## Electron affinity, band gap and ionisation energy of films with (100) faces

For 12 films with (100) faces, the electron affinity, band gap and ionisation energy were calculated with LDA in SIESTA and are given in the table. Structures relaxed beforehand with r2SCAN were used.

| crystal | crystal structure | film | electron affinity (eV) | band gap (eV) | ionisation energy (eV) |
|---|---|---|---|---|---|
| Al2GaInN4(100) | I-4 | 6.8 Å | 4.79 | 0.281 | 5.1 |
| CuAsS(100) | Pnma | 5.6 Å | 4.44 | 0.381 | 4.8 |
| HfNbO4(100) | P-42_1m | 9.6 Å | 4.18 | 0.444 | 4.6 |
| CsAg3S2(100) | C2/m | 14.6 Å | 3.70 | 0.501 | 4.2 |
| Ga2InSb3(100) | I-4m2 | 8.8 Å | 4.08 | 0.508 | 4.6 |
| SiC(100) | C2/m | 19.9 Å | 3.74 | 0.569 | 4.3 |
| Na3BiO4(100) | I-42m | 5.2 Å | 4.09 | 1.681 | 5.8 |
| Cd5Se2S3(100) | I-4m2 | 4.2 Å | 4.00 | 2.050 | 6.1 |
| Sr2HfSnO6(100) | I4/m | 8.5 Å | 3.64 | 2.416 | 6.1 |
| MgZn4S5(100) | Imm2 | 5.7 Å | 3.47 | 2.772 | 6.2 |
| KNa2AsO4(100) | I-42m | 8.6 Å | 3.13 | 3.108 | 6.2 |
| ZrO2(100) | C2/m | 12.6 Å | 3.17 | 4.142 | 7.3 |

Crystals with a larger band gap tend to have a smaller electron affinity. This does not hold for Na3BiO4(100) and CsAg3S2(100). The band gap of Na3BiO4(100) is larger, 1.681 eV against 0.501 eV, while its electron affinity is larger, 4.09 eV against 3.70 eV. The largest electron affinity in the table is found for Al2GaInN4(100) (4.79 eV), the smallest for KNa2AsO4(100) (3.13 eV).